Films that contain silicon: minimum direct gap and ionisation energy

For each of 6 films that contain silicon, the table gives minimum direct gap and ionisation energy. These are PBEsol results obtained with GPAW with local orbitals. All crystal structures come from a prior relaxation with r2SCAN.

```
crystal,crystal structure,film,minimum direct gap (eV),ionisation energy (eV)
SiO2(110),C222_1,4.4 Å,6.077,8.1
SiGeSn2(11-20),P3m1,"4.2 Å, H-capped",2.653,5.2
SiGe(10-10),wurtzite,"6.8 Å, H-capped",1.112,4.4
Si2GeSnC2(11-20),P3m1,3.5 Å,0.955,5.0
Si2Ge2SnC(11-20),P3m1,3.8 Å,0.837,4.9
SrGaSiH(11-20),P3m1,8.3 Å,0.695,4.0
```

In most cases, the higher the ionisation energy, the larger the minimum direct gap. Si2GeSnC2(11-20) and SiGe(10-10) depart from this. The ionisation energy of Si2GeSnC2(11-20) is higher (5.0 eV against 4.4 eV), but its minimum direct gap is smaller (0.955 eV against 1.112 eV).